# The ionisation energy, electron affinity and minimum direct gap of films with (11-20) faces from calculation

We calculated the ionisation energy, electron affinity and minimum direct gap of 10 films with (11-20) faces with PBEsol+D3(BJ) in SIESTA 5.4.2. The table collects the results. Prior to these calculations, the structures were relaxed with r2SCAN.

```
crystal            crystal structure              film  ionisation energy (eV)  electron affinity (eV)  minimum direct gap (eV)
ZnSiO3(11-20)                    R3m            11.0 Å                     6.8                   3.979                      3.0
MgSiO3(11-20)                    R3c             4.8 Å                     6.2                   2.831                      3.4
KIO3(11-20)                      R3m             6.2 Å                     6.2                   2.814                      3.3
GaInS3(11-20)                    R3c             6.4 Å                     6.0                   4.812                      1.2
Cd4HgS5(11-20)                   R3m             8.3 Å                     5.8                   4.181                      1.6
Al3GaP2N2(11-20)                P3m1             8.7 Å                     5.0                   4.006                      1.0
AlIn2P2N(11-20)                 P3m1             5.8 Å                     5.0                   4.354                      0.7
InCdSbS(11-20)                   R3m            11.0 Å                     4.9                   3.921                      1.0
In5Sb2AsP2(11-20)                R3m             8.7 Å                     4.8                   3.840                      1.0
Ge(11-20)                   P6_3/mmc  10.0 Å, H-capped                     4.4                   3.141                      1.4
```

A higher ionisation energy mostly goes with a larger minimum direct gap. Compared with Ge(11-20), AlIn2P2N(11-20) has the higher ionisation energy (5.0 eV against 4.4 eV), yet its minimum direct gap is smaller, at 0.7 eV against 1.4 eV.

The mean minimum direct gap is 3.2 eV for the 3 crystals that contain oxygen and 1.1 eV for the others. Of all entries, MgSiO3(11-20) has the largest minimum direct gap and AlIn2P2N(11-20) the smallest minimum direct gap, with 3.4 eV and 0.7 eV.